# The transverse speed of sound, Young's modulus and minimum optical phonon frequency of crystals of three elements

I ran PET-MAD-S 1.6 calculations in UPET for 15 crystals of three elements, and the table below gives the transverse speed of sound, Young's modulus and minimum optical phonon frequency that came out of them.

```
crystal,structure,transverse speed of sound (km/s),Young's modulus (GPa),min. optical phonon at Γ (cm⁻¹)
Sn5PbC6,P3m1,3.31,197.6,48.8
NbSiC2,R3m,4.46,248.8,173.3
Y3ZnN,Pm-3m,3.18,130.2,76.1
Mg2CdBi2,P-3m1,1.01,19.6,52.2
SrMg2Al,P4/mmm,2.77,48.7,120.5
Ta2VN3,R32,4.17,533.8,208.4
TaMoC2,C2/m,3.40,344.0,-83.3
Ba2SrS3,Immm,2.70,73.5,79.9
BaIn2P2,P6_3/mmc,2.49,78.6,32.1
HfSi4C5,Cm,4.79,296.2,121.7
MoSiC2,R3m,4.51,276.6,178.3
Al3Ga4As7,R3m,2.95,99.8,35.7
KTlTe,Pnma,0.90,11.4,20.0
KSn3P3,Pnma,1.89,34.4,16.6
WMo3Si8,Immm,4.97,410.4,180.4
```

The Young's modulus and the transverse speed of sound broadly go together here, so that a higher Young's modulus usually comes with a higher transverse speed of sound. Not every pair fits, though. Ta2VN3 has a Young's modulus of 533.8 GPa and HfSi4C5 one of 296.2 GPa, so Ta2VN3 is the one with the higher Young's modulus, and still its transverse speed of sound of 4.17 km/s is lower than the 4.79 km/s of HfSi4C5.

When you go through the phonon frequencies in the table, keep in mind that a negative number marks an imaginary mode, which means this form of the structure is not stable.